## Mean nearest-neighbour distances across crystals of space group Fm-3m

The numbers below are calculated, not measured. They give mean nearest-neighbour distances for 15 crystals of space group Fm-3m, from PBEsol runs in GPAW. The mean atomic mass is not a result of the runs. It comes from the formula.

| crystal | mean atomic mass (u) | mean nearest-neighbour distance (Å) |
|---|---|---|
| Mg2ScTaS6 | 47 | 2.58 |
| HfTiBr6 | 88 | 2.59 |
| Cd3Ge | 102 | 3.00 |
| Zr2Ga6C | 68 | 2.34 |
| AuMo3 | 121 | 2.74 |
| Cs2RbInF6 | 58 | 2.39 |
| KGa3 | 62 | 3.03 |
| NaAu3 | 153 | 2.85 |
| ScTaPb2S6 | 83 | 2.60 |
| Cs3Bi | 152 | 3.98 |
| KNa2ScF6 | 24 | 2.27 |
| Rb2SbCl6 | 56 | 2.74 |
| In2SnF6 | 51 | 2.22 |
| LaAg3 | 116 | 3.05 |
| Rb2KVF6 | 37 | 2.24 |

Crystals with a larger mean nearest-neighbour distance mostly have a higher mean atomic mass as well. It's a tendency, not a rule. AuMo3 and KGa3 are a counterexample. With 3.03 Å against 2.74 Å, KGa3 has the larger mean nearest-neighbour distance. But its mean atomic mass is lower: 62 u, against 121 u for AuMo3.